What follows is a table of band gaps for 15 crystals that contain tellurium, computed with Quantum ESPRESSO 7.5 at the AM05 level. The crystal structures used here had already been relaxed with PBE before these calculations were run. The mean atomic mass listed here follows from the formula and is therefore independent of the calculations.

| crystal | mean atomic mass (u) | band gap (eV) |
|---|---|---|
| MgZn2CdTe4 (P3m1) | 97.2 | 0.8 |
| SnPbTe2 (R-3m) | 145.3 | 0.4 |
| BeTe (wurtzite) | 68.3 | 2.1 |
| ZnTe (NiAs type) | 96.5 | 0.0 |
| ZnHgTeS (Pmm2) | 106.4 | 0.0 |
| Pb4TeSe2S (Pm) | 143.3 | 1.1 |
| Bi2TeC (Cm) | 139.4 | 0.0 |
| MgHgTeSe (Pmm2) | 107.9 | 0.3 |
| Zn4CdTe5 (I-4m2) | 101.2 | 0.9 |
| CdTe (NiAs type) | 120.0 | 0.0 |
| Mg2ZnPbTe4 (R3m) | 103.9 | 1.3 |
| CrMoTeO9 (Amm2) | 35.0 | 0.2 |
| CrTe (NiAs type) | 89.8 | 0.0 |
| MnTe (NiAs type) | 91.3 | 0.0 |
| MoTe2O9 (P-3m1) | 41.3 | 0.0 |

No clear trend connects the band gap with the mean atomic mass here. For the 3 crystals that contain lead, the mean band gap comes to 0.9 eV, against 0.4 eV for the other entries.